### Films that contain sulfur: calculated surface energy and band gap

In the table that follows, each of 10 films that contain sulfur is listed with its surface energy and band gap, as calculated in GPAW with PBEsol.

| crystal | crystal structure | film | surface energy (J/m²) | band gap (eV) |
|---|---|---|---|---|
| ZnBeTeS(010) | Cm | 5.8 Å | 0.4 | 1.577 |
| BaNa2S2(11-20) | P-3m1 | 11.4 Å | 0.5 | 2.345 |
| Ga2GeS(110) | I-42d | 11.9 Å | 0.6 | 0.830 |
| NbS2(001) | rutile | 6.6 Å | 1.0 | 0.000 |
| ZrSnS4(110) | Imma | 10.3 Å | 0.4 | 1.096 |
| Nb2GeS(010) | Imm2 | 3.5 Å | 2.1 | 0.000 |
| Ag2S(010) | Cmcm | 10.4 Å | 0.2 | 1.119 |
| CoMo2S4(100) | C2/m | 16.6 Å | 2.6 | 0.000 |
| LuS(001) | rock salt | 5.3 Å | 0.6 | 0.000 |
| V2SeS(100) | Pmmn | 8.0 Å | 1.2 | 0.000 |

There is a general tendency for the band gap to be smaller in crystals whose surface energy is higher, even if not every pair follows it. BaNa2S2(11-20) and Ag2S(010) go against this tendency. BaNa2S2(11-20) has the higher surface energy (0.5 J/m² against 0.2 J/m²), yet its band gap is larger: 2.345 eV against 1.119 eV.